**Crystals of space group P1 that contain oxygen: calculated Young's modulus and bulk modulus**

Covered here: 9 crystals of space group P1 that contain oxygen, each with its Young's modulus and bulk modulus as calculated by MACE-MPA-0+D3(BJ) in MACE.

| crystal | Young's modulus (GPa) | bulk modulus (GPa) |
|---|---|---|
| NaCa2LiSi2H2O8 | 114 | 77 |
| Hf4As2BrClO4 | 117 | 126 |
| Mg3ZnSi2Ge2O12 | 175 | 119 |
| TiVP4O14 | 86 | 55 |
| ZrTiSi2N4O2 | 114 | 94 |
| GaInP6O18 | 97 | 55 |
| AlIn7O12 | 189 | 168 |
| SiGe3N4O2 | 150 | 90 |
| Al5GaIn2O12 | 194 | 164 |

Crystals with a higher bulk modulus mostly have a higher Young's modulus as well, though not without exceptions. Hf4As2BrClO4 and Mg3ZnSi2Ge2O12 run against this tendency: Hf4As2BrClO4 has the higher bulk modulus of the two (126 GPa against 119 GPa), yet its Young's modulus is lower (117 GPa against 175 GPa).